Crystals of space group Pma2 that contain silicon: lattice parameter c, volume per atom and lattice parameter b

Listed below are the lattice parameter c, volume per atom and lattice parameter b of 7 crystals of space group Pma2 that contain silicon, as calculated with PBE in VASP.

\begin{tabular}{lrrr}
\hline
crystal & c (Å) & volume per atom (Å³) & b (Å) \\
\hline
Sc2Fe3CoSi4 & 7.430 & 13.07 & 7.02 \\
Sc2Fe3NiSi4 & 7.452 & 13.15 & 7.04 \\
Sc2CrFe3Si4 & 7.494 & 13.30 & 7.14 \\
SiGeSn2N4 & 5.058 & 13.64 & 7.69 \\
Hf2Mn4Si3Ge & 7.567 & 13.78 & 7.16 \\
SmScFe4Si4 & 7.666 & 14.11 & 7.20 \\
Lu2Fe4Si3Sn & 7.906 & 14.93 & 7.28 \\
\hline
\end{tabular}

Of all entries, Lu2Fe4Si3Sn has the largest lattice parameter c (7.906 Å) and SiGeSn2N4 the smallest (5.058 Å). As a tendency, volume per atom and lattice parameter c rise together. Entries with a larger volume per atom generally show a larger lattice parameter c. For SiGeSn2N4 and Sc2Fe3NiSi4 the tendency is reversed: volume per atom 13.64 Å³ against 13.15 Å³, lattice parameter c 5.058 Å against 7.452 Å, so SiGeSn2N4 has the larger volume per atom but the smaller lattice parameter c.